This table gives density, formation energy and volume per atom for 14 crystals that contain ruthenium. The values are not measured. They were calculated with PET-OMat-S, using UPET 0.3.1. The column with the mean atomic mass was not calculated. It is obtained from the formula of each crystal.

```
crystal              density (g/cm³)  mean atomic mass (u)  formation energy (eV/atom)  volume per atom (Å³)
CuRuBC (Amm2)                  8.433                  46.9                       0.447                   9.2
Co3RuSi4 (R3)                  7.037                  48.8                      -0.597                  11.5
Sc3RuC4 (Immm)                 5.064                  35.5                      -0.509                  11.6
CoCuRu2 (P-6m2)               10.603                  81.2                       0.218                  12.7
CoNiPdRu (Pmmm)               10.517                  81.3                       0.198                  12.8
Ru3MoSi2 (P4/mmm)              9.466                  75.9                      -0.445                  13.3
Ir3Ru4 (R-3m)                 16.503                 140.1                       0.009                  14.1
Ti2TaAlRu4 (P4/mmm)            9.967                  88.5                      -0.720                  14.7
Pd4PtRuSi6 (I-42m)             7.655                  74.2                      -0.202                  16.1
TaRu (Imma)                   14.492                 141.0                      -0.242                  16.2
Cu2Ru2SbAs (P4mm)              8.850                  87.7                      -0.027                  16.4
Y2FeRuSi2 (P-4m2)              5.841                  65.1                      -0.716                  18.5
Tl2Ru (I4_1/amd)              11.268                 169.9                       0.521                  25.0
La2CuRuSb4 (P-4m2)             7.597                 116.2                      -0.627                  25.4
```

As a rule of thumb for this table, the higher the mean atomic mass, the higher the density. Not every pair of crystals follows it. Compare La2CuRuSb4 and CoCuRu2. La2CuRuSb4 has the higher mean atomic mass, 116.2 u against 81.2 u. Its density, however, is lower: 7.597 g/cm³ against 10.603 g/cm³. Why is La2CuRuSb4 less dense than CoCuRu2? Its atoms take up more room, with a volume per atom of 25.4 Å³ compared with 12.7 Å³. Since density is the mean atomic mass divided by the volume per atom, this outweighs the heavier atoms of La2CuRuSb4. The density is highest for Ir3Ru4, at 16.503 g/cm³, and lowest for Sc3RuC4, at 5.064 g/cm³. Averaged over the 4 crystals that contain silicon, the density is 7.500 g/cm³. Averaged over the rest, it is 10.329 g/cm³.